Log entry: minimum direct gap and mean nearest-neighbour distance of single layers

The numbers in this table are calculated, not measured: minimum direct gap and mean nearest-neighbour distance for 8 single layers, from LDA runs in SIESTA.

| crystal | minimum direct gap (eV) | mean nearest-neighbour distance (Å) |
|---|---|---|
| GeS | 1.26 | 2.3900 |
| MgCl2 | 6.38 | 2.4822 |
| Bi2Sb2Te5Se | 1.08 | 3.0151 |
| PbI2 | 2.92 | 3.1895 |
| CdI2 | 2.69 | 2.9530 |
| ScGe2SbSe5 | 0.81 | 2.7334 |
| GeSb2Te2S2 | 0.36 | 2.7805 |
| CaCl2 | 5.92 | 2.6884 |

The mean nearest-neighbour distance runs from 2.3900 Å for GeS up to 3.1895 Å for PbI2. Knowing the mean nearest-neighbour distance here doesn't tell you much about the minimum direct gap.